Calculations with r2SCAN, performed in VASP, provide the formation energy and minimum direct gap of the 11 crystals of space group Cm gathered in the following table. Note that the mean atomic mass is determined by the composition, not by the calculations.

```
crystal        mean atomic mass (u)  formation energy (eV/atom)  minimum direct gap (eV)
LuAlO3                           50                     -3.3870                      2.9
AlGa2InAs4                       73                     -0.4690                      0.6
Y3Sc2In3N8                       51                     -1.2643                      1.6
Y2HfTiO7                         47                     -3.7220                      3.2
Cs4As3Cl3                        86                     -1.2625                      0.6
YSc2In3N6                        51                     -1.0097                      1.5
MgZn2Te2Se                       82                     -0.7995                      1.5
Sc2Ge2Te3S2                      76                     -0.8828                      0.9
Li3AlGa2Se3S3                    43                     -1.0584                      1.5
Al5InSb5As                       78                     -0.2932                      1.0
ScAl3O6                          22                     -3.3655                      5.0
```

Crystals with a higher mean atomic mass tend to have a smaller minimum direct gap. An example of an exception is provided by MgZn2Te2Se and AlGa2InAs4. The mean atomic mass is higher for MgZn2Te2Se (82 u) than for AlGa2InAs4 (73 u), but the minimum direct gap is larger for MgZn2Te2Se, at 1.5 eV against 0.6 eV. The 3 crystals that contain oxygen have a mean minimum direct gap of 3.7 eV, compared with 1.1 eV for the rest. It should be kept in mind that such calculations say nothing about whether every one of these crystals can be synthesised. Some are known only on paper.